Mean nearest-neighbour distance, maximum zone-centre phonon frequency without LO shift and formation energy of crystals of space group P-4m2 that contain sulfur

All values in the following table come from r2SCAN calculations in the unnamed plane-wave code and give the mean nearest-neighbour distance, maximum zone-centre phonon frequency without LO shift and formation energy of 8 crystals of space group P-4m2 that contain sulfur.

```
crystal	mean nearest-neighbour distance (Å)	max. phonon at Γ, no LO shift (cm⁻¹)	formation energy (eV/atom)
HgPbS2	2.65	251	-0.30
CdHgTeS	2.65	246	-0.42
ZnHgTeS	2.53	266	-0.43
CdZnS2	2.40	308	-0.89
Zn2SeS	2.37	285	-0.91
Zn3CdS4	2.36	328	-0.94
CuInS2	2.36	306	-0.66
Ga3CuP2S2	2.32	391	-0.61
```

There is a general tendency for the mean nearest-neighbour distance to be smaller in crystals whose maximum zone-centre phonon frequency without LO shift is higher, with some exceptions. The tendency does not hold for CdZnS2 and Zn2SeS. Although the maximum zone-centre phonon frequency without LO shift of CdZnS2 is higher (308 cm⁻¹ against 285 cm⁻¹), its mean nearest-neighbour distance is larger than that of Zn2SeS (2.40 Å against 2.37 Å).